Calculations with r2SCAN+D3(BJ)-ATM in the unnamed plane-wave code provide the substitution energy, change in volume per atom and distance to the site's neighbours of 13 point defects in crystals that contain tungsten, which are set out in the table below.

```json
[
  {"crystal": "HfW2O8", "crystal structure": "P-3m1", "defect": "Mo-doped, cell of 33 atoms", "substitution energy (eV)": 0.7, "change in volume (%)": -0.1, "mean distance to neighbours (Å)": 1.76},
  {"crystal": "W2SeS3", "crystal structure": "P3m1", "defect": "As-doped, cell of 24 atoms", "substitution energy (eV)": 2.1, "change in volume (%)": -0.1, "mean distance to neighbours (Å)": 2.53},
  {"crystal": "WSeS", "crystal structure": "P3m1", "defect": "As-doped, cell of 48 atoms", "substitution energy (eV)": 2.0, "change in volume (%)": -0.1, "mean distance to neighbours (Å)": 2.54},
  {"crystal": "Ta4Ru3W", "crystal structure": "I4/mmm", "defect": "Nb-doped, cell of 32 atoms", "substitution energy (eV)": 0.2, "change in volume (%)": 0.0, "mean distance to neighbours (Å)": 2.76},
  {"crystal": "TaW2Mo2N5", "crystal structure": "P3m1", "defect": "C-doped, cell of 40 atoms", "substitution energy (eV)": -0.3, "change in volume (%)": 0.1, "mean distance to neighbours (Å)": 2.17},
  {"crystal": "WMo2Si6", "crystal structure": "C222", "defect": "P-doped, cell of 36 atoms", "substitution energy (eV)": 1.2, "change in volume (%)": 0.1, "mean distance to neighbours (Å)": 2.61},
  {"crystal": "WMoN2", "crystal structure": "P3m1", "defect": "C-doped, cell of 32 atoms", "substitution energy (eV)": 0.2, "change in volume (%)": 0.2, "mean distance to neighbours (Å)": 2.16},
  {"crystal": "TaW2Si6", "crystal structure": "C2/m", "defect": "Sc-doped, cell of 45 atoms", "substitution energy (eV)": 0.8, "change in volume (%)": 0.7, "mean distance to neighbours (Å)": 2.69},
  {"crystal": "WSiC2", "crystal structure": "P3m1", "defect": "Ga-doped, cell of 48 atoms", "substitution energy (eV)": 1.0, "change in volume (%)": 0.8, "mean distance to neighbours (Å)": 2.02},
  {"crystal": "NbWSi2C4", "crystal structure": "P3m1", "defect": "B-doped, cell of 32 atoms", "substitution energy (eV)": 0.6, "change in volume (%)": 0.9, "mean distance to neighbours (Å)": 2.09},
  {"crystal": "MgWO4", "crystal structure": "P2/c", "defect": "In-doped, cell of 24 atoms", "substitution energy (eV)": 4.2, "change in volume (%)": 3.0, "mean distance to neighbours (Å)": 2.16},
  {"crystal": "WSi2", "crystal structure": "P6_222", "defect": "Sb-doped, cell of 27 atoms", "substitution energy (eV)": 3.6, "change in volume (%)": 3.0, "mean distance to neighbours (Å)": 2.71},
  {"crystal": "CaWO4", "crystal structure": "I4_1/a", "defect": "Ba-doped, cell of 24 atoms", "substitution energy (eV)": 0.7, "change in volume (%)": 7.3, "mean distance to neighbours (Å)": 2.64}
]
```

For the 3 crystals that contain oxygen, the change in volume per atom averages 3.4 %, whereas for the remaining crystals it averages 0.6 %. The substitution energy offers little guidance as to the change in volume per atom here, since the two show no clear connection across the table.